# Mean nearest-neighbour distance, surface energy and minimum direct gap of films with (110) faces from calculation

We calculated the mean nearest-neighbour distance, surface energy and minimum direct gap of 8 films with (110) faces with PBE in the unnamed code, and the table collects the results.

```
crystal,crystal structure,film,mean nearest-neighbour distance (Å),surface energy (J/m²),minimum direct gap (eV)
BaS(110),rock salt,6.8 Å,3.13,0.723,1.237
AlAgSe2(110),I-42d,10.7 Å,2.44,0.311,1.707
CaO(110),rock salt,10.2 Å,2.29,1.453,2.220
ZnO(110),zinc blende,6.5 Å,1.92,0.861,1.360
SiO2(110),rutile,12.0 Å,1.74,1.012,3.932
In2AsP(110),I-42d,8.6 Å,2.58,0.505,0.992
Y2Si2O7(110),C2/m,16.3 Å,1.75,0.913,4.252
LuVO4(110),I4_1/amd,5.0 Å,1.80,0.703,3.017
```

Y2Si2O7(110) has the largest minimum direct gap in the table, 4.252 eV, and In2AsP(110) the smallest, 0.992 eV. A larger mean nearest-neighbour distance tends to go with a smaller minimum direct gap in this table. For BaS(110) and In2AsP(110), the mean nearest-neighbour distance is 3.13 Å and 2.58 Å, and the minimum direct gap is 1.237 eV and 0.992 eV. Here the crystal with the larger mean nearest-neighbour distance has the larger minimum direct gap, against the tendency.